Density, degree of spin polarisation near the Fermi level and net spin moment per atom of crystals of space group P4/mmm

The table lists density, degree of spin polarisation near the Fermi level and net spin moment per atom for 6 crystals of space group P4/mmm, calculated with LAK in VASP 6.6.1.

| crystal | density (g/cm³) | degree of spin polarisation (%) | net moment per atom (μB) |
|---|---|---|---|
| Fe3Co2Pt | 10.3 | 48.4 | 2.22 |
| SrRu2PbO6 | 7.7 | 67.1 | 0.42 |
| CrSO6 | 3.4 | 1.5 | 0.27 |
| Fe3Pd2Pt | 10.9 | 62.9 | 1.78 |
| Ba2RuSnO6 | 7.0 | 80.8 | 0.22 |
| BaSrRu2O6 | 6.7 | 66.1 | 0.42 |

Density tends to be higher where net spin moment per atom is larger. Compare Fe3Co2Pt and Fe3Pd2Pt. Fe3Co2Pt has a larger net spin moment per atom (2.22 μB vs 1.78 μB), but its density is lower: 10.3 g/cm³ vs 10.9 g/cm³. Density spans from 3.4 g/cm³ for CrSO6 to 10.9 g/cm³ for Fe3Pd2Pt.

Whether each crystal can be made is not shown by calculations of this kind, and some are known only on paper.